Table of volume per atom and elastic constant C12 for crystals of space group P-6m2

For 10 crystals of space group P-6m2 I calculated the volume per atom and elastic constant C12 with PET-OMat-S, using UPET. The results are in the table below.

```
crystal     volume per atom (Å³)  C12 (GPa)
K3Li3Bi2                  35.092       43.6
MgPb3                     29.897       43.2
Sr2AgAuAs2                25.527       47.9
Ti6GaPb                   17.590      108.8
Al6CoAu                   16.038      166.2
Ni2Cu3Ag3                 14.707      131.6
Ti4ZnSnC2                 14.491       78.3
CoRhRu2                   13.146      161.7
Al2Ga2Ni7                 12.354      146.9
AlW6SiC4                  12.316      152.8
```

- Sorting by elastic constant C12 puts the crystals roughly, but not exactly, in order of falling volume per atom.
- One exception is Al6CoAu: its elastic constant C12 is higher than that of Al2Ga2Ni7 (166.2 GPa against 146.9 GPa), yet its volume per atom is larger (16.038 Å³ against 12.354 Å³).
- The highest elastic constant C12 in the table belongs to Al6CoAu (166.2 GPa), the lowest to MgPb3 (43.2 GPa).